**Crystals that contain boron: elastic constant C11, formation energy and longitudinal speed of sound**

Each row of the table belongs to one of 13 crystals that contain boron and shows its elastic constant C11, formation energy and longitudinal speed of sound, as UPET calculates them with PET-OMAD-S.

```
crystal     structure  C11 (GPa)  formation energy (eV/atom)  longitudinal speed of sound (km/s)
Ga3InB2As6       P3m1        121                      0.0322                                 4.8
GaBSb2          P-4m2        125                      0.2450                                 4.5
Al5B2P7           R3m        155                     −0.3135                                 8.0
GaBSbP           P3m1        164                     −0.0305                                 5.6
GaB2SbP2         P3m1        193                      0.0220                                 6.5
B5Sb4As           R3m        206                      0.3200                                 5.7
GaBP2           P-4m2        218                     −0.2197                                 7.4
AlBSbN            R3m        249                     −0.2784                                 6.6
InB2N3           P3m1        323                     −0.2274                                 8.1
B6Sb             R-3m        359                      0.0090                                 8.6
GaBN2            P3m1        375                     −0.5802                                 8.9
Hf3TiB8        P6/mmm        557                     −1.0522                                 7.2
TiNbB4         P6/mmm        581                     −0.9730                                 9.6
```

Crystals with a higher formation energy mostly have a lower longitudinal speed of sound. The tendency does not hold for B6Sb and AlBSbN. Although B6Sb has a higher formation energy (0.0090 eV/atom against −0.2784 eV/atom), its longitudinal speed of sound is higher than that of AlBSbN (8.6 km/s against 6.6 km/s). The formation energy ranges from −1.0522 eV/atom for Hf3TiB8 to 0.3200 eV/atom for B5Sb4As. On average, the formation energy is 0.0479 eV/atom for the 6 crystals that contain antimony and −0.4763 eV/atom for the rest.